The table covers 10 crystals that contain cobalt. For each one it lists the longitudinal speed of sound, elastic constant C33 and elastic constant C13, as calculated in LAMMPS with EAM.

```
crystal	structure	longitudinal speed of sound (km/s)	C33 (GPa)	C13 (GPa)
CoNi2	CdI2 type	5.65	333	101.91
Fe4Co3Ni	I4/mmm	5.52	199	158.83
FeCo2Pd	P4/mmm	5.03	201	147.85
FeCo2Ni4Pt	P4mm	4.91	209	164.37
CoCu3	R-3m	4.81	239	75.72
CoNi3Pd4	R3m	4.76	272	112.03
Co5CuAg2	P3m1	4.70	237	97.62
Co3NiCu5Pt	P4mm	4.67	194	128.92
CoNi2Pt12	I4/m	4.38	349	246.67
Co3Cu3Pt2	P4mm	4.28	211	157.38
```

Of all the crystals listed, CoNi2Pt12 has the highest elastic constant C33 (349 GPa) and Co3NiCu5Pt the lowest (194 GPa). The elastic constant C13 and the elastic constant C33 of these crystals do not follow each other in any clear way.